## A table of calculated elastic constant C44 and volume per atom for crystals of space group P3m1

The table lists the elastic constant C44 and volume per atom of 10 crystals of space group P3m1, calculated with PBEsol in the unnamed plane-wave code.

| crystal | C44 (GPa) | volume per atom (Å³) |
|---|---|---|
| InAgSe2 | 8.5 | 27.555 |
| Hg4TeSe2S | 11.4 | 29.317 |
| ZnCd5Se3S3 | 15.1 | 25.386 |
| AlAgS2 | 24.2 | 17.868 |
| Al2RhIr | 29.4 | 14.327 |
| Ga4B2Sb3As3 | 36.4 | 22.375 |
| ZrZnN2 | 51.0 | 12.064 |
| TiCoN2 | 73.4 | 9.539 |
| CoNiCu | 78.2 | 10.684 |
| Al2GaN3 | 101.3 | 10.771 |

A higher elastic constant C44 was, as a rule, accompanied by a smaller volume per atom. The comparison of Al2GaN3 with TiCoN2 ran counter to this: an elastic constant C44 of 101.3 GPa against 73.4 GPa came with a volume per atom of 10.771 Å³ against 9.539 Å³, so the volume per atom of Al2GaN3 was larger.